## Calculated shear modulus, Poisson's ratio, volume per atom and bulk modulus for crystals of space group P3m1 that contain manganese

The table below lists the shear modulus, Poisson's ratio, volume per atom and bulk modulus of 12 crystals of space group P3m1 that contain manganese. All values were calculated with PET-OMat-S in UPET 0.3.1.

| crystal | shear modulus (GPa) | Poisson's ratio | volume per atom (Å³) | bulk modulus (GPa) |
|---|---|---|---|---|
| MnCdPI | 5.9 | 0.43 | 24.07 | 39 |
| MnNiTeSe | 18.4 | 0.39 | 18.79 | 77 |
| Zr3HfMn8 | 34.3 | 0.39 | 14.27 | 143 |
| MnZn3Cd2O6 | 31.2 | 0.37 | 14.18 | 106 |
| Mn2CoCuGeSn | 28.3 | 0.36 | 14.20 | 94 |
| Mn2Cd4Se3S3 | 15.3 | 0.36 | 26.58 | 49 |
| Mn2Co5Pt3 | 67.3 | 0.33 | 12.60 | 179 |
| MnCuPt | 51.2 | 0.33 | 14.10 | 132 |
| VMnSbAs | 37.5 | 0.27 | 18.10 | 67 |
| MnCoRu2 | 145.8 | 0.26 | 12.27 | 254 |
| MnCrSbP | 38.6 | 0.22 | 16.44 | 56 |
| MnFe2Co7 | 81.0 | 0.12 | 10.73 | 79 |

The shear modulus and the Poisson's ratio tend to run in opposite directions here. Where the shear modulus is higher, the Poisson's ratio is mostly lower. One exception is Zr3HfMn8. Its shear modulus is higher than that of Mn2Cd4Se3S3 (34.3 GPa against 15.3 GPa), yet its Poisson's ratio is higher (0.39 against 0.36). For the 3 crystals that contain cadmium, the mean Poisson's ratio comes to 0.39. The remaining crystals give a mean of 0.30.